### Table of work function and density of states near the Fermi level for films with (100) faces

This table collects the work function and density of states near the Fermi level of 9 films with (100) faces. The values come from BLYP calculations carried out in SIESTA 5.4.2. Relaxation of the structures was done separately, with PBEsol, before the present calculations.

```
crystal       crystal structure    film  work function (eV)  DOS within 0.2 eV of the Fermi level (states/eV per atom)
TiNbO4(100)               I-4m2   7.8 Å                 3.5                                                       0.18
NiB(100)                   Cmcm   8.7 Å                 4.5                                                       0.40
ZrTi4N5(100)               C2/m   8.8 Å                 3.2                                                       0.43
AlPb(100)                  C2/m  15.8 Å                 3.3                                                       0.48
Al2CoNi(100)               Pmma   6.1 Å                 4.2                                                       0.59
TiSi(100)                  Cmmm  14.5 Å                 3.2                                                       0.64
MnCoSi(100)                Pnma  11.2 Å                 3.4                                                       0.69
Hf2Pd(100)               I4/mmm   9.8 Å                 2.8                                                       0.78
LiSc(100)                P4/nmm   9.6 Å                 2.0                                                       1.33
```

At the two ends of the range in density of states near the Fermi level stand LiSc(100), with 1.33 states/eV per atom, and TiNbO4(100), with 0.18 states/eV per atom. Where the work function is larger, the density of states near the Fermi level is mostly lower. An exception is MnCoSi(100). With a larger work function than ZrTi4N5(100) (3.4 eV and 3.2 eV), it has the higher density of states near the Fermi level (0.69 states/eV per atom and 0.43 states/eV per atom). The 3 crystals that contain titanium have a mean density of states near the Fermi level of 0.42 states/eV per atom, against 0.71 states/eV per atom for the others.